Longitudinal speed of sound, shear modulus and mean nearest-neighbour distance in a set of crystals of space group I-42m

The longitudinal speed of sound, shear modulus and mean nearest-neighbour distance tabulated here were calculated for 6 crystals of space group I-42m. The calculations used LDA and were run in SIESTA.

| crystal | longitudinal speed of sound (km/s) | shear modulus (GPa) | mean nearest-neighbour distance (Å) |
|---|---|---|---|
| CaAg2GeO4 | 4.681 | 10.35 | 1.9562 |
| Rb3TaO8 | 3.817 | 20.10 | 1.8370 |
| AlCd2AgS4 | 4.667 | 19.05 | 2.3486 |
| Zn2AlAgS4 | 5.330 | 27.15 | 2.2987 |
| Si7Pb | 6.222 | 50.86 | 2.3807 |
| AlCd2AgTe4 | 3.529 | 15.63 | 2.6762 |

No clear relationship between the shear modulus and the mean nearest-neighbour distance emerges from this table. The largest mean nearest-neighbour distance in the table belongs to AlCd2AgTe4 (2.6762 Å). The smallest mean nearest-neighbour distance belongs to Rb3TaO8 (1.8370 Å).